Computed volume per atom and band gap of selected crystals that contain iodine

The table lists the volume per atom and band gap of 16 crystals that contain iodine. All values were calculated with PBEsol in VASP.

```
crystal             volume per atom (Å³)  band gap (eV)
Li3ICl2 (I4/mmm)                  19.938           4.46
Cs2RbI3 (P-3m1)                   44.561           3.65
GaI3O9 (P6_3)                     14.136           3.05
CsICl2 (R-3m)                     34.335           2.19
K2LiBiI6 (Fm-3m)                  41.226           1.90
CsPbI2Br (P4/mmm)                 46.213           1.22
K2PtI2Br2 (Cmmm)                  36.101           1.03
Cs2SnPbI5Br (Pmmm)                46.203           0.63
Ag2IBr (P4/mmm)                   24.896           0.23
CsCdIBr2 (P4/mmm)                 35.623           0.20
AuI (zinc blende)                 32.309           0.00
Ni2PI (R-3m)                      15.579           0.00
Cu6ICl5 (Cmmm)                    16.979           0.00
CsCuI3 (P6_3/mmc)                 34.834           0.00
RbI3 (I4/mmm)                     40.819           0.00
CuAgI2 (R-3m)                     24.282           0.00
```

CsPbI2Br has the largest volume per atom of the table, 46.213 Å³. GaI3O9 has the smallest, 14.136 Å³. The band gaps and the volumes per atom of these crystals appear unrelated. Taken together, the 6 crystals that contain caesium average 40.295 Å³ in volume per atom. The remaining crystals average 26.627 Å³.